## Worked example: maximum atomic spin moment and maximum gap near the Fermi level of point defects in crystals that contain oxygen

Let us work through a set of 6 point defects in crystals that contain oxygen. Their maximum atomic spin moment and maximum gap near the Fermi level were calculated with CP2K 2026.2 at the LDA level and are listed below. The atomic positions and cell shapes were taken from a relaxation with rev-vdW-DF2.

| crystal | crystal structure | defect | max. spin moment of an atom (μB) | max. gap near the Fermi level (eV) |
|---|---|---|---|---|
| PbHClO | Pnma | Sb-doped, cell of 32 atoms | 0.8 | 2.139 |
| SiGeO4 | P-4m2 | Si vacancy, cell of 23 atoms | 1.0 | 1.012 |
| NiH2O2 | P-3m1 | 16.7% N, +0.75% biaxial strain in the (0001) plane | 1.3 | 0.704 |
| CrInCl2O2 | Pmm2 | Zn-doped, cell of 24 atoms | 2.8 | 0.925 |
| CrBrO | Pmmn | Br vacancy, cell of 23 atoms | 3.5 | 0.246 |
| MnH2O2 | C2/m | H vacancy, cell of 29 atoms | 4.8 | 0.661 |

As a rule, a larger maximum gap near the Fermi level tends to come with a smaller maximum atomic spin moment in this table, though not in every case. An exception appears with Zn-doped CrInCl2O2 and NiH2O2 with 16.7% N. Although Zn-doped CrInCl2O2 has the larger maximum gap near the Fermi level (0.925 eV against 0.704 eV), its maximum atomic spin moment of 2.8 μB is larger than the 1.3 μB of NiH2O2 with 16.7% N. The largest maximum atomic spin moment in the table belongs to the H vacancy in MnH2O2 (4.8 μB). The smallest belongs to Sb-doped PbHClO (0.8 μB).